### Results for crystals of three elements: minimum direct gap and effective hole mass

For 11 crystals of three elements, the table gives the minimum direct gap and effective hole mass as calculated with WC in SIESTA.

| crystal | minimum direct gap (eV) | hole mass (mₑ) |
|---|---|---|
| CsClO3 (R3m) | 4.7 | 2.574 |
| LaScO3 (P3m1) | 3.8 | 1.964 |
| Ga2CdS4 (I-4) | 2.2 | 0.444 |
| CsInS2 (I4/mcm) | 2.1 | 0.683 |
| Ti3Si3N8 (Pm) | 2.0 | 1.283 |
| Zn3Cd2S5 (R3m) | 1.5 | 0.439 |
| Ga6AsP5 (C222) | 1.5 | 0.176 |
| ZrSiC2 (P3m1) | 0.8 | 0.362 |
| Al5Sb4As (R3m) | 0.4 | 0.180 |
| In5AsP4 (I-4m2) | 0.4 | 0.084 |
| Cd4TeSe3 (Cm) | 0.4 | 0.131 |

The effective hole mass and the minimum direct gap mostly rise together: crystals with a larger effective hole mass usually show a larger minimum direct gap. Ti3Si3N8 and Ga2CdS4 go against this tendency: Ti3Si3N8 has the larger effective hole mass of the two (1.283 mₑ against 0.444 mₑ), yet its minimum direct gap, 2.0 eV, is smaller than that of Ga2CdS4, 2.2 eV. A mean minimum direct gap of 0.8 eV is found for the 3 crystals that contain arsenic, compared with 2.2 eV for the rest.